This table contains calculated values of the elastic constant C44, Grüneisen parameter and elastic constant C11 for 7 crystals of space group Pm-3m that contain oxygen. The calculations were made with PBEsol in Quantum ESPRESSO.

```
crystal,C44 (GPa),Grüneisen parameter at 300 K,C11 (GPa)
Sc3AlO,73,1.5,202.93
Sc3InO,73,1.6,198.09
TaO,144,1.5,627.35
Sr3PbO,40,1.5,91.48
Ba3PbO,28,1.6,74.48
Sc3GaO,70,1.6,226.12
Sr3SnO,41,1.5,97.22
```

Where the elastic constant C44 is higher, the elastic constant C11 is usually higher too. Sc3InO does not follow this tendency. Compared with Sc3GaO, it has the higher elastic constant C44 (73 GPa against 70 GPa), but the lower elastic constant C11 (198.09 GPa against 226.12 GPa). The series Sc3AlO 202.93 GPa, Sc3GaO 226.12 GPa, Sc3InO 198.09 GPa follows one element down its group, yet the elastic constant C11 does not move in one direction.